A data brief on crystals that contain lithium: volume per atom, Debye temperature and elastic constant C33

The table below gives the volume per atom, Debye temperature and elastic constant C33 of 13 crystals that contain lithium, calculated with PBEsol in GPAW.

\begin{tabular}{lrrrr}
\hline
crystal & structure & volume per atom (Å³) & elastic Debye temperature (K) & C33 (GPa) \\
\hline
LiC & I4\_1/acd & 11.675 & 644.4 & 78.70 \\
Li2HCl & R-3m & 12.848 & 520.1 & 66.49 \\
LiGaS2 & R-3m & 16.270 & 456.2 & 97.37 \\
Li3BrCl2 & I4/mmm & 17.610 & 361.9 & 62.11 \\
Li2ZnSiS4 & I-4 & 19.233 & 354.0 & 61.31 \\
Li2Zn & P6/mmm & 14.873 & 345.8 & 102.49 \\
LiBeSb & P4/nmm & 17.584 & 295.4 & 62.78 \\
Li5Zr2 & R-3m & 19.318 & 275.4 & 51.58 \\
Li2MgPb & P6\_3/mmc & 22.132 & 252.4 & 58.79 \\
NaLiTe & P4/nmm & 24.543 & 232.7 & 42.07 \\
SrLi4Se2I2 & P4/mmm & 27.669 & 190.9 & 33.71 \\
CsLiSe & P4/nmm & 28.148 & 188.4 & 28.65 \\
LiAuI2 & R3m & 32.428 & 104.6 & 28.28 \\
\hline
\end{tabular}

The highest Debye temperature in the table belongs to LiC, at 644.4 K, and the lowest to LiAuI2, at 104.6 K. In most cases, a crystal whose volume per atom is larger has a lower Debye temperature. One exception is Li3BrCl2. Its volume per atom of 17.610 Å³ is larger than the 14.873 Å³ of Li2Zn, but its Debye temperature, 361.9 K, is higher than that of Li2Zn, 345.8 K.